# Point defects in crystals that contain lead: change in volume per atom and distance to the site's neighbours

The change in volume per atom and distance to the site's neighbours of 10 point defects in crystals that contain lead were obtained from r2SCAN+rVV10 calculations run in VASP, and the results are tabulated here.

| crystal | crystal structure | defect | change in volume (%) | mean distance to neighbours (Å) |
|---|---|---|---|---|
| Ti4ZnPbN2 | P-6m2 | 25% O | 0.117 | 2.112 |
| SiPbSe3 | R3m | 25% Ga | -1.537 | 2.287 |
| PbSe2 | I4/mcm | As-doped, cell of 24 atoms | -0.321 | 2.387 |
| ZnPbS2 | R3m | As-doped, cell of 28 atoms | 0.843 | 2.452 |
| HgPbS2 | R3m | 12.5% As | 1.147 | 2.599 |
| Pb2Se2C | I-4m2 | As-doped, cell of 25 atoms | 3.811 | 2.781 |
| Pb2Bi2Te5 | P-3m1 | 25% Ga | -3.224 | 2.791 |
| Ti3Pb | P6_3/mmc | 16.7% Mg, +1.2% biaxial strain in the (0001) plane | -0.290 | 2.942 |
| PbSe | rock salt | S-doped, cell of 32 atoms | -0.583 | 3.015 |
| SnPbTe2 | Amm2 | Sb-doped, cell of 24 atoms | -1.204 | 3.087 |

In this set of crystals, the change in volume per atom gave no clear indication of the distance to the site's neighbours. The calculated distance to the site's neighbours was largest for Sb-doped SnPbTe2 (3.087 Å) and smallest for Ti4ZnPbN2 with 25% O (2.112 Å).